The table lists the band gaps of 7 crystals of space group P3m1, calculated with HSE06@PBE in GPAW. All calculations use structures previously relaxed with PBEsol. Unlike the other columns, the mean atomic mass requires no calculation beyond the formula.

| crystal | mean atomic mass (u) | band gap (eV) |
|---|---|---|
| Mg8Se3S5 | 36.98 | 3.629 |
| AuSbO2 | 87.68 | 2.319 |
| ZrHgCO | 79.96 | 0.951 |
| CaGaSiH | 34.72 | 0.665 |
| Al8As7P | 48.21 | 2.380 |
| Mg2Zn3CdO6 | 37.76 | 1.849 |
| BaInAs | 109.02 | 0.930 |

No crystal in the table exceeds Mg8Se3S5 in band gap (3.629 eV), and none falls below CaGaSiH (0.665 eV). Sorting by mean atomic mass does not bring the values of band gap into any recognizable order.